The following values of density and mean nearest-neighbour distance were calculated for 7 crystals that contain zirconium with PET-MAD-S 1.6, using UPET 0.3.1.

| crystal | structure | density (g/cm³) | mean nearest-neighbour distance (Å) |
|---|---|---|---|
| ZrHfCu2Si4 | P4mm | 6.938 | 2.529 |
| ZrHf3O8 | Amm2 | 9.363 | 2.060 |
| Zr5AlSn3 | P6_3/mcm | 7.191 | 2.881 |
| ZrHfCN | C2/m | 9.940 | 2.293 |
| ZrAl3 | Cu3Au type | 4.161 | 2.896 |
| ZrTaC2 | R-3m | 10.205 | 2.271 |
| Zr2SiAs | Pmn2_1 | 6.400 | 2.719 |

ZrTaC2 shows the highest density, 10.205 g/cm³, while ZrAl3 shows the lowest density, 4.161 g/cm³. In most cases, a larger mean nearest-neighbour distance goes with a lower density. The tendency does not hold for Zr5AlSn3 and ZrHfCu2Si4. The mean nearest-neighbour distance of Zr5AlSn3 is larger, 2.881 Å against 2.529 Å, but its density, 7.191 g/cm³, is higher than that of ZrHfCu2Si4, 6.938 g/cm³. Zr5AlSn3 and ZrAl3 have nearly the same mean nearest-neighbour distance (2.881 Å and 2.896 Å), but their density differs clearly: 7.191 g/cm³ against 4.161 g/cm³.